For 8 crystals that contain tantalum, we compute the density of states near the Fermi level and formation energy with PBE, using Quantum ESPRESSO 7.5, and collect the results in the table below. The mean atomic mass does not come from the calculations. It follows directly from the chemical formula.

| crystal | DOS within 0.2 eV of the Fermi level (states/eV per atom) | formation energy (eV/atom) | mean atomic mass (u) |
|---|---|---|---|
| TaW (P2/m) | 0.77 | −0.05 | 182.39 |
| Ta2PtWSi4 (Pm) | 0.58 | −0.21 | 106.64 |
| TaMoN2 (P3m1) | 0.60 | −0.46 | 76.23 |
| Ta2Si (I4/mcm) | 0.56 | −0.56 | 129.99 |
| Ta3VC4 (C2/m) | 0.43 | −0.60 | 80.23 |
| TaNbS5 (Pm) | 0.57 | −0.63 | 62.02 |
| ScTaB4 (Pmmm) | 0.12 | −0.89 | 44.86 |
| Ta2N (P-31m) | 0.35 | −0.92 | 125.30 |

The highest density of states near the Fermi level we find is that of TaW, 0.77 states/eV per atom, and the lowest density of states near the Fermi level is that of ScTaB4, 0.12 states/eV per atom. Crystals with a higher formation energy tend to have a higher density of states near the Fermi level as well. The trend breaks for Ta2PtWSi4 and TaMoN2. Although the formation energy of Ta2PtWSi4 is higher (−0.21 eV/atom, compared with −0.46 eV/atom for TaMoN2), the density of states near the Fermi level of Ta2PtWSi4 is lower (0.58 states/eV per atom, compared with 0.60 states/eV per atom).